With PBEsol in the unnamed code, the maximum atomic spin moment, mean nearest-neighbour distance and density were calculated for 12 crystals that contain nickel, and the table collects the results. No calculation is needed for the mean atomic mass, which follows from the formula.

<table>
<tr><th>crystal</th><th>max. spin moment of an atom (μB)</th><th>mean atomic mass (u)</th><th>mean nearest-neighbour distance (Å)</th><th>density (g/cm³)</th></tr>
<tr><td>LaDyNi2C4 (Amm2)</td><td>4.7</td><td>58</td><td>1.84</td><td>7.688</td></tr>
<tr><td>Nb2NiO6 (P-1)</td><td>1.5</td><td>38</td><td>1.84</td><td>5.199</td></tr>
<tr><td>Fe3Co2Ni7 (P2/m)</td><td>2.7</td><td>58</td><td>2.44</td><td>9.104</td></tr>
<tr><td>Co3Ni3Ru (R3m)</td><td>1.7</td><td>65</td><td>2.45</td><td>9.848</td></tr>
<tr><td>Fe2Co3Ni3 (P-4m2)</td><td>2.7</td><td>58</td><td>2.45</td><td>9.106</td></tr>
<tr><td>FeNi (C2/m)</td><td>2.5</td><td>57</td><td>2.46</td><td>8.807</td></tr>
<tr><td>Al2FeNi5 (I4/mmm)</td><td>2.4</td><td>50</td><td>2.49</td><td>7.556</td></tr>
<tr><td>FeNi2Pt2 (R-3m)</td><td>2.7</td><td>113</td><td>2.52</td><td>14.652</td></tr>
<tr><td>Y2MnCo2Ni (Pmma)</td><td>2.1</td><td>68</td><td>2.62</td><td>7.618</td></tr>
<tr><td>NiPt4 (R-3m)</td><td>0.8</td><td>168</td><td>2.63</td><td>19.544</td></tr>
<tr><td>MnInNiRh (Pmmm)</td><td>3.8</td><td>83</td><td>2.65</td><td>9.682</td></tr>
<tr><td>Co2NiPt5 (I4/mmm)</td><td>1.9</td><td>144</td><td>2.67</td><td>17.656</td></tr>
</table>

- Across these crystals, the mean nearest-neighbour distance gives no clear indication of the maximum atomic spin moment.
- In the table, the largest maximum atomic spin moment belongs to LaDyNi2C4 (4.7 μB) and the smallest maximum atomic spin moment to NiPt4 (0.8 μB).
- Nearly equal in mean nearest-neighbour distance (2.63 Å and 2.65 Å), NiPt4 and MnInNiRh differ clearly in maximum atomic spin moment (0.8 μB and 3.8 μB).